# Crystals of space group Amm2 that contain oxygen compared by mean nearest-neighbour distance, density and minimum direct gap

This entry covers 12 crystals of space group Amm2 that contain oxygen. Their mean nearest-neighbour distance, density and minimum direct gap come from PBEsol calculations run in Quantum ESPRESSO 7.5. Keep in mind that the mean atomic mass comes straight from the formula, not from the calculations.

```
crystal	mean nearest-neighbour distance (Å)	density (g/cm³)	minimum direct gap (eV)	mean atomic mass (u)
Sr2ZrHfO6	2.152	6.410	3.9	54.1
SrCaZr2O6	2.099	4.784	3.8	40.6
La2YScO6	2.194	5.716	3.6	50.8
KHf2AlO6	1.958	4.857	3.4	51.9
LiNbO3	1.871	3.990	3.3	29.6
Sr2HfTiO6	2.063	6.413	3.0	49.8
ZrGeO3	1.945	5.028	3.0	42.4
ZrHfTi2O8	1.980	6.601	2.4	41.1
NbO2F	1.916	3.972	2.2	36.0
SnPbO3	2.107	8.974	2.2	74.8
CrMoO6	1.684	3.682	2.1	30.5
HfGe3O8	1.851	7.003	2.0	43.7
```

Of all the crystals listed, SnPbO3 comes out with the highest density (8.974 g/cm³), while CrMoO6 has the lowest (3.682 g/cm³). The density mostly rises along with the mean atomic mass.

KHf2AlO6 and ZrHfTi2O8 go against this: KHf2AlO6 has a mean atomic mass of 51.9 u and ZrHfTi2O8 one of 41.1 u, but the density is 4.857 g/cm³ for KHf2AlO6 and 6.601 g/cm³ for ZrHfTi2O8, so that of KHf2AlO6 is lower. The lower density of KHf2AlO6 comes from the room its atoms take up, 17.74 Å³ per atom against 10.34 Å³ for ZrHfTi2O8. This outweighs their greater mass, since density is mean atomic mass divided by volume per atom. Likewise, Sr2ZrHfO6 does not follow the pattern relative to HfGe3O8. Its mean atomic mass is higher (54.1 u, compared with 43.7 u for HfGe3O8), and yet its density of 6.410 g/cm³ is lower than the value of 7.003 g/cm³ for HfGe3O8. Sr2ZrHfO6 is the less dense of the two even though its atoms are heavier. The reason is that they take up more room: 14.01 Å³ per atom against 10.36 Å³ for HfGe3O8. Since density is mean atomic mass over volume per atom, the extra volume more than offsets the extra mass.